# Results for crystals of space group R3: band gap and maximum atomic spin moment

Calculations with TPSS in VASP 6.6.1 yield the band gap and maximum atomic spin moment of 10 crystals of space group R3, which the table collects. Relaxation of the crystal structures had been done with PBEsol before the present calculations. The column of mean atomic mass follows from the chemical formula and was not calculated.

```json
[
  {"crystal": "Mg2TaMoO6", "band gap (eV)": 0.2, "mean atomic mass (u)": 42.15, "max. spin moment of an atom (μB)": 0.871},
  {"crystal": "FeCo3Si4", "band gap (eV)": 0.0, "mean atomic mass (u)": 43.12, "max. spin moment of an atom (μB)": 0.461},
  {"crystal": "BaTiFe2O6", "band gap (eV)": 0.9, "mean atomic mass (u)": 39.29, "max. spin moment of an atom (μB)": 3.723},
  {"crystal": "Co3RuSi4", "band gap (eV)": 0.0, "mean atomic mass (u)": 48.78, "max. spin moment of an atom (μB)": 0.317},
  {"crystal": "Fe3RuPb4", "band gap (eV)": 0.0, "mean atomic mass (u)": 137.18, "max. spin moment of an atom (μB)": 2.496},
  {"crystal": "SrTiFe2O6", "band gap (eV)": 0.9, "mean atomic mass (u)": 34.32, "max. spin moment of an atom (μB)": 3.703},
  {"crystal": "HfFe2PbO6", "band gap (eV)": 1.0, "mean atomic mass (u)": 59.34, "max. spin moment of an atom (μB)": 3.771},
  {"crystal": "CaTiFe2O6", "band gap (eV)": 0.9, "mean atomic mass (u)": 29.56, "max. spin moment of an atom (μB)": 3.715},
  {"crystal": "Fe3RuSn4", "band gap (eV)": 0.0, "mean atomic mass (u)": 92.93, "max. spin moment of an atom (μB)": 1.713},
  {"crystal": "TiFe2PbO6", "band gap (eV)": 0.9, "mean atomic mass (u)": 46.28, "max. spin moment of an atom (μB)": 3.739}
]
```

The maximum atomic spin moment ranges from 0.317 μB for Co3RuSi4 to 3.771 μB for HfFe2PbO6. On the whole, a larger band gap goes with a larger maximum atomic spin moment. Mg2TaMoO6 and Fe3RuPb4 depart from this pattern. The band gap is larger for Mg2TaMoO6 (0.2 eV) than for Fe3RuPb4 (0.0 eV), yet the maximum atomic spin moment of Mg2TaMoO6, at 0.871 μB, is smaller than the 2.496 μB found for Fe3RuPb4. The series CaTiFe2O6 3.715 μB, SrTiFe2O6 3.703 μB, BaTiFe2O6 3.723 μB replaces one element by the next one down its group, yet the maximum atomic spin moment rises at some steps and falls at others. The mean maximum atomic spin moment is 3.720 μB for the 4 crystals that contain titanium and 1.605 μB for the others.